## A table of elastic constant C12, elastic constant C44 and elastic constant C33 for crystals that contain phosphorus

Calculations with PBE, carried out in VASP, give the elastic constant C12, elastic constant C44 and elastic constant C33 of the 14 crystals that contain phosphorus listed below.

```
crystal,structure,C12 (GPa),C44 (GPa),C33 (GPa)
HgSiPN,P3m1,51.32,31,219.74
Lu2PN,P4/mmm,64.23,78,254.84
K2Mg2SbP,P3m1,22.34,2,33.14
Mg4PCl5,P-62m,35.38,17,82.37
Li3P,P6/mmm,11.41,3,83.44
Hf2P2S,P-3m1,42.07,40,154.41
Al4InP5,R3m,48.59,38,153.90
Cs2Na2PBr,P4mm,2.23,4,16.57
Cs2Rb2PI,R-3m,7.08,4,8.72
Zn3Sn2PbP6,P-4m2,22.41,47,93.11
Rb2Na2PBr,P4mm,1.95,6,19.38
AlBP2,P3m1,45.46,57,291.33
Ga2In3AsP4,R3m,37.66,31,126.32
TaNbP2,P-6m2,112.54,191,407.06
```

- A tendency can be seen for the elastic constant C44 to be higher in crystals whose elastic constant C33 is higher.
- Against this trend, HgSiPN has a higher elastic constant C33 than Zn3Sn2PbP6 (219.74 GPa and 93.11 GPa), but an elastic constant C44 that is lower, 31 GPa as opposed to 47 GPa.
- At one end of the range lies TaNbP2, with an elastic constant C44 of 191 GPa. At the other lies K2Mg2SbP, with 2 GPa.